The table lists elastic constant C13, transverse speed of sound and Young's modulus for 14 crystals of space group P-4m2, calculated with PET-OMAD-S in UPET.

| crystal | C13 (GPa) | transverse speed of sound (km/s) | Young's modulus (GPa) |
|---|---|---|---|
| Ni2HN | 141 | 2.94 | 160.71 |
| ScAlN2 | 138 | 4.26 | 164.37 |
| NbAl2W5 | 124 | 2.85 | 297.64 |
| Y3GaN4 | 113 | 2.43 | 83.14 |
| GaAlP2 | 61 | 3.67 | 111.09 |
| GaAl3As4 | 50 | 2.99 | 92.62 |
| SiPb2C | 50 | 1.88 | 73.62 |
| GaIn3As2P2 | 49 | 2.39 | 76.03 |
| SiGe2Sn | 46 | 2.42 | 73.58 |
| Zn2TeSe | 44 | 2.14 | 66.07 |
| Cd4Te3Se | 37 | 1.54 | 37.06 |
| MgCd3Te4 | 34 | 1.52 | 33.31 |
| NaLiHgTe2 | 23 | 1.48 | 31.08 |
| Na2LiInP2 | 20 | 2.80 | 60.92 |

On the whole, Young's modulus follows elastic constant C13: the higher the elastic constant C13, the higher the Young's modulus, with exceptions. One exception: the elastic constant C13 of Ni2HN is higher than that of NbAl2W5, 141 GPa against 124 GPa, yet its Young's modulus, 160.71 GPa, is lower than 297.64 GPa. Young's modulus spans from 31.08 GPa for NaLiHgTe2 to 297.64 GPa for NbAl2W5.